### Selected crystals that contain tin and their calculated density and maximum zone-centre phonon frequency without LO shift

Listed below are 17 crystals that contain tin together with their density and maximum zone-centre phonon frequency without LO shift. These quantities were computed with SevenNet-l3i5, and the calculations were run in SevenNet 0.13.0. The mean atomic mass given in the table is not a result of the calculations. It follows directly from the chemical formula.

| crystal | structure | mean atomic mass (u) | density (g/cm³) | max. phonon at Γ, no LO shift (cm⁻¹) |
|---|---|---|---|---|
| Ti2SnO6 | C222 | 34 | 2.65 | 943.75 |
| TiSi2SnO8 | I-4m2 | 29 | 4.64 | 1006.49 |
| Si5SnPbC5 | Pm | 44 | 4.94 | 933.78 |
| KScSn2O6 | Amm2 | 42 | 5.04 | 718.31 |
| Sn5SeS4 | C2/m | 80 | 5.22 | 193.45 |
| MgCd3Sn2O6 | P3m1 | 58 | 5.61 | 443.03 |
| Ca2SnPbO6 | P4/mmm | 50 | 5.80 | 713.49 |
| Sc2SnPbO6 | P4/mmm | 51 | 5.80 | 684.86 |
| MnSnO3 | R3c | 44 | 5.97 | 626.98 |
| BaSn2PbSe6 | P4/mmm | 106 | 6.00 | 236.50 |
| Ti2Ga2GeSn | P4mm | 71 | 6.57 | 292.92 |
| Ba2RuSnO6 | P4/mmm | 59 | 6.93 | 646.81 |
| MgHgGeSnO6 | R3 | 51 | 7.14 | 611.94 |
| HfSnN2F2 | P-4m2 | 61 | 8.37 | 608.96 |
| Mn3Ni3Sn2 | Amm2 | 72 | 8.76 | 296.26 |
| HfSnPb2O6 | P4/mmm | 81 | 9.45 | 718.10 |
| Ni2ReSn | Heusler | 106 | 12.41 | 178.43 |

- The highest density in the table belongs to Ni2ReSn, with 12.41 g/cm³. The lowest density is that of Ti2SnO6, with 2.65 g/cm³.
- The table shows a tendency for the density to increase along with the mean atomic mass, such that crystals with a higher mean atomic mass mostly have a higher density.
- One deviation concerns Sn5SeS4 and MgHgGeSnO6. The mean atomic mass is higher for Sn5SeS4, at 80 u against 51 u, but the density of Sn5SeS4, 5.22 g/cm³, is lower than that of MgHgGeSnO6, 7.14 g/cm³.
- That Sn5SeS4 is less dense than MgHgGeSnO6 while having the heavier atoms is explained by the space they occupy: 25.49 Å³ per atom in Sn5SeS4 and 11.92 Å³ in MgHgGeSnO6. Density depends only on mean atomic mass and volume per atom, and here the volume prevails.
- On average, the density is 4.62 g/cm³ for the 3 crystals that contain titanium and 6.96 g/cm³ for the others.

Computations of this nature leave open whether every one of these crystals can be produced, and a number of them remain theoretical.